Band gaps of crystals that contain oxygen

Below are band gaps for 18 crystals that contain oxygen. These are calculated values, obtained with HSE06 in the unnamed plane-wave code. All structures had first been relaxed using LDA. The mean atomic mass needs no calculation. It is fixed by the formula.

<table>
<tr><th>crystal</th><th>mean atomic mass (u)</th><th>band gap (eV)</th></tr>
<tr><td>Ag2O (Pn-3m)</td><td>77.25</td><td>1.3</td></tr>
<tr><td>HfO2 (rutile)</td><td>70.16</td><td>5.8</td></tr>
<tr><td>LuTaO4 (Pc)</td><td>69.99</td><td>5.3</td></tr>
<tr><td>TiSnTeO2 (Pmm2)</td><td>65.23</td><td>0.0</td></tr>
<tr><td>LuTi2BiO6 (P4/mmm)</td><td>57.57</td><td>0.0</td></tr>
<tr><td>CeO2 (fluorite)</td><td>57.37</td><td>3.7</td></tr>
<tr><td>ZnCdO2 (P3m1)</td><td>52.45</td><td>1.5</td></tr>
<tr><td>MnCd2NiO4 (P3m1)</td><td>50.31</td><td>0.0</td></tr>
<tr><td>In2CdSiO6 (I4/m)</td><td>46.61</td><td>1.5</td></tr>
<tr><td>NbSbO4 (Cmmm)</td><td>46.44</td><td>0.9</td></tr>
<tr><td>K2TaNbO6 (P4/mmm)</td><td>44.80</td><td>3.0</td></tr>
<tr><td>RuO2 (rutile)</td><td>44.36</td><td>0.0</td></tr>
<tr><td>NbO2 (rutile)</td><td>41.63</td><td>0.0</td></tr>
<tr><td>ZrO2 (P4_2/nmc)</td><td>41.07</td><td>5.7</td></tr>
<tr><td>ZnO (wurtzite)</td><td>40.69</td><td>2.6</td></tr>
<tr><td>TiO2 (rutile)</td><td>26.62</td><td>3.5</td></tr>
<tr><td>TiO2 (C2/m)</td><td>26.62</td><td>4.5</td></tr>
<tr><td>MgO (wurtzite)</td><td>20.15</td><td>5.3</td></tr>
</table>

The mean atomic mass does not follow the band gap in any clear way in these data. With 5.8 eV and 5.7 eV, the band gaps of HfO2 and ZrO2 nearly match. Their mean atomic masses, 70.16 u and 41.07 u, do not.